## Computed band gaps of crystals of space group Pm that contain oxygen

For 11 crystals of space group Pm that contain oxygen, we calculated the band gaps with PW91 in GPAW, and the results are collected below. The geometries used here come from an earlier relaxation with PBEsol. No calculation is needed for the mean atomic mass, which is fixed by the chemical formula.

| crystal | band gap (eV) | mean atomic mass (u) |
|---|---|---|
| Pb2TeSeO6 | 2.503 | 71.7 |
| HfWO5 | 0.381 | 63.2 |
| Ba2TeSeO6 | 3.148 | 57.7 |
| MgSn3O4 | 0.964 | 55.6 |
| ZrHfGeSnO8 | 2.099 | 49.1 |
| Sr2TeSeO6 | 2.687 | 47.8 |
| BaSrTi2O6 | 2.043 | 41.7 |
| HfTiGe2O8 | 3.522 | 41.6 |
| Ca2TeSeO6 | 1.960 | 38.3 |
| HfTiV2O8 | 0.000 | 38.0 |
| MgZn3O4 | 1.357 | 35.6 |

We see no consistent pattern between the band gap and the mean atomic mass among these entries. HfTiGe2O8 has the largest band gap in the table, at 3.522 eV, while HfTiV2O8 has the smallest band gap, at 0.000 eV. Of the crystals in the table, 4 contain selenium. Their mean band gap is 2.575 eV, while that of the others is 1.481 eV.